The table below lists the formation energy and density of states near the Fermi level of 13 crystals of three elements, all calculated with LDA in Quantum ESPRESSO 7.5.

```
crystal   structure  formation energy (eV/atom)  DOS within 0.2 eV of the Fermi level (states/eV per atom)
TaV2W3         Cmmm                     −0.0634                                                      0.769
PdPt3Si4         Pm                     −0.7171                                                      0.230
CoNiSi4      P4/mmm                     −0.5734                                                      0.174
VMo2N3        P-6m2                     −1.0524                                                      0.476
AgAuSb2        Cmmm                      0.2379                                                      0.386
GeSn5Pb4       Imm2                      0.1711                                                      0.161
VMoSi2         Pmmm                     −0.2533                                                      0.684
Sc3CoC4        Immm                     −0.5756                                                      0.382
Cr3MoN2        Imm2                     −0.5894                                                      0.724
MgNi3Si       Pm-3m                      0.0820                                                      0.526
Al6NiRu       P-6m2                     −0.4342                                                      0.349
Al4CuRu        Cmmm                     −0.3559                                                      0.318
AgPtMo2        Pmm2                      0.0616                                                      0.577
```

We looked for a connection between density of states near the Fermi level and formation energy in these data but found none that is clear. Although the density of states near the Fermi level is almost equal for AgAuSb2 (0.386 states/eV per atom) and Sc3CoC4 (0.382 states/eV per atom), their formation energy differs clearly, 0.2379 eV/atom against −0.5756 eV/atom.

TaV2W3 stands out with the highest density of states near the Fermi level in the table (0.769 states/eV per atom), while the lowest density of states near the Fermi level belongs to GeSn5Pb4 (0.161 states/eV per atom). The 3 crystals that contain vanadium have a mean density of states near the Fermi level of 0.643 states/eV per atom, while the rest average 0.383 states/eV per atom.